This report covers 7 crystals that contain arsenic. Their band gaps were obtained from TPSSh calculations carried out with VASP. We did not relax the structures with the same method. They had been relaxed with r2SCAN before these calculations. The mean atomic mass is not a calculated property here. It is taken straight from the composition given by the formula.

```
crystal     structure  band gap (eV)  mean atomic mass (u)
Ga2CdGeAs4      I-42m          0.682                    78
AlGa2As2P        P3m1          1.795                    58
Ga2CdSiAs4      I-42m          1.050                    72
Ga2CdSnAs4      I-42m          0.422                    84
Ga2CdPbAs4      I-42m          0.000                    95
MgHgPb2As4        I-4          0.000                   117
Al5InAs6         P3m1          1.731                    58
```

There is a tendency in the table: a higher mean atomic mass mostly comes with a smaller band gap. Moving one element down its group gives the series Ga2CdSiAs4 1.050 eV, Ga2CdGeAs4 0.682 eV, Ga2CdSnAs4 0.422 eV, Ga2CdPbAs4 0.000 eV, and the band gap decreases at every step.